The change in volume per atom and maximum gap near the Fermi level of 12 point defects in crystals that contain germanium were computed in GPAW at the PBEsol level and are listed here.

```
crystal	crystal structure	defect	change in volume (%)	max. gap near the Fermi level (eV)
Si3GeO8	C2	Sn-doped, cell of 24 atoms	3.71	3.9
GeO2	P4_2/mnm	6.25% F, −1.6% biaxial strain in the (001) plane	2.34	1.2
Ge3N4	P6_3/m	O-doped, cell of 28 atoms	1.98	1.5
TiGeN2O	Cm	8.33% C	1.79	1.4
Si3Ge3N8	Pm	O-doped, cell of 28 atoms	1.39	2.3
Si7Ge6C	R3	Al-doped, cell of 28 atoms	0.64	0.4
Si3Ge4Sn	Pmm2	Al-doped, cell of 32 atoms	0.62	0.2
Ge2SiN4	Pm	Al-doped, cell of 28 atoms	0.21	2.9
Si3Ge	Cmcm	4.17% P	-0.59	0.4
SiGe	P3m1	B-doped, cell of 32 atoms	-2.82	0.2
GeSe2	I-42d	10% Al	-3.12	1.1
Si5Ge	P2/m	10% B	-7.44	0.2
```

The change in volume per atom ranges from -7.44 % for Si5Ge with 10% B to 3.71 % for Sn-doped Si3GeO8. The maximum gap near the Fermi level and the change in volume per atom mostly rise together across the table. Compare Al-doped Ge2SiN4 with GeO2 with 6.25% F: the maximum gap near the Fermi level is 2.9 eV against 1.2 eV, while the change in volume per atom is 0.21 % against 2.34 %, so Al-doped Ge2SiN4 has the smaller change in volume per atom despite the larger maximum gap near the Fermi level. The 3 crystals that contain oxygen have a mean change in volume per atom of 2.61 %, the others one of -1.01 %.